Listed here are elastic constant C11, Young's modulus and Poisson's ratio for 6 crystals that contain arsenic. The values were obtained from calculations with PBE+D3(BJ) in Quantum ESPRESSO. The mean atomic mass is derived from the chemical formula rather than from the calculations.

| crystal | structure | C11 (GPa) | Young's modulus (GPa) | Poisson's ratio | mean atomic mass (u) |
|---|---|---|---|---|---|
| InBAsN | P-6m2 | 300 | 65.73 | 0.328 | 53.6 |
| InAs | zinc blende | 76 | 66.09 | 0.297 | 94.9 |
| In2AsP | P-4m2 | 104 | 72.61 | 0.296 | 83.9 |
| GaBAsN | P-6m2 | 387 | 107.54 | 0.258 | 42.4 |
| AlBAsN | P-6m2 | 400 | 116.08 | 0.260 | 31.7 |
| Ga2AsP | P-4m2 | 149 | 117.89 | 0.243 | 61.3 |

- In general, the Poisson's ratio is lower where the Young's modulus is higher.
- An exception is seen for AlBAsN and GaBAsN: AlBAsN has the higher Young's modulus of the two (116.08 GPa against 107.54 GPa), yet its Poisson's ratio is higher (0.260 against 0.258).
- A mean Poisson's ratio of 0.307 is found for the 3 crystals that contain indium. For the others, the mean is 0.254.
- The highest Poisson's ratio in the table is found for InBAsN (0.328), the lowest for Ga2AsP (0.243).